**Table of distance to the site's neighbours and change in volume per atom for point defects in crystals that contain tin**

The table lists the distance to the site's neighbours and change in volume per atom of 7 point defects in crystals that contain tin, calculated with PET-OMat-S in UPET.

```
crystal   crystal structure                      defect  mean distance to neighbours (Å)  change in volume (%)
Si9Sn5                  R3m  Ga-doped, cell of 42 atoms                           2.5498                 0.343
ZrHfSn                P-62m  Na-doped, cell of 27 atoms                           2.8271                 0.236
Cu5AgSn2               Amm2                       5% Au                           2.8555                 1.685
SiSnC2               P6_3mc   P-doped, cell of 32 atoms                           2.3184                 3.099
Ge5Sn                  P3m1  Ga-doped, cell of 24 atoms                           2.4683                -2.285
La3Sn7                 Cmmm                    14.3% In                           3.3516                -0.102
Si5Sn                  P3m1  Co-doped, cell of 24 atoms                           2.2218                -2.164
```

In this table, the change in volume per atom and the distance to the site's neighbours are not related in any clear way. Among the crystals, 3 contain silicon. Their distances to the site's neighbours average 2.3633 Å, those of the others 2.8756 Å. Of the crystals in the table, La3Sn7 with 14.3% In has the largest distance to the site's neighbours, 3.3516 Å, and Co-doped Si5Sn the smallest distance to the site's neighbours, 2.2218 Å.